## Computed shear modulus, mean nearest-neighbour distance, Poisson's ratio and transverse speed of sound for crystals that contain yttrium

Below are 10 crystals that contain yttrium with their shear modulus, mean nearest-neighbour distance, Poisson's ratio and transverse speed of sound, each calculated with MACE-MPA-0 using MACE 0.3.16.

| crystal | structure | shear modulus (GPa) | mean nearest-neighbour distance (Å) | Poisson's ratio | transverse speed of sound (km/s) |
|---|---|---|---|---|---|
| Y4CdAgHg2 | R-3m | 26.6 | 3.1730 | 0.3093 | 1.83 |
| YScO3 | P6_3/mmc | 64.0 | 2.1175 | 0.3022 | 3.83 |
| YTaNi2Sn2 | R3m | 54.4 | 2.5582 | 0.2947 | 2.49 |
| YAlN2 | R-3m | 91.2 | 2.2094 | 0.2898 | 4.18 |
| K2Y2SO3 | Pm | 30.5 | 2.4845 | 0.2697 | 2.90 |
| YP | rock salt | 62.2 | 2.8347 | 0.2275 | 3.77 |
| YSc4AlN6 | Cm | 125.3 | 2.1757 | 0.2034 | 5.27 |
| LuY2N3 | Immm | 123.3 | 2.4125 | 0.1910 | 4.03 |
| Lu5YAl2N2 | I4/mmm | 75.9 | 2.5170 | 0.1820 | 2.98 |
| YAl3 | Cu3Au type | 60.5 | 3.0168 | 0.1777 | 4.08 |

As a rule, the transverse speed of sound is higher where the shear modulus is higher, with some exceptions. Compare Lu5YAl2N2 and YAl3. The shear modulus is higher for Lu5YAl2N2 (75.9 GPa against 60.5 GPa), but the transverse speed of sound of Lu5YAl2N2 is lower (2.98 km/s against 4.08 km/s), contrary to the trend. In this table, YSc4AlN6 has the highest shear modulus, at 125.3 GPa, and Y4CdAgHg2 the lowest, at 26.6 GPa.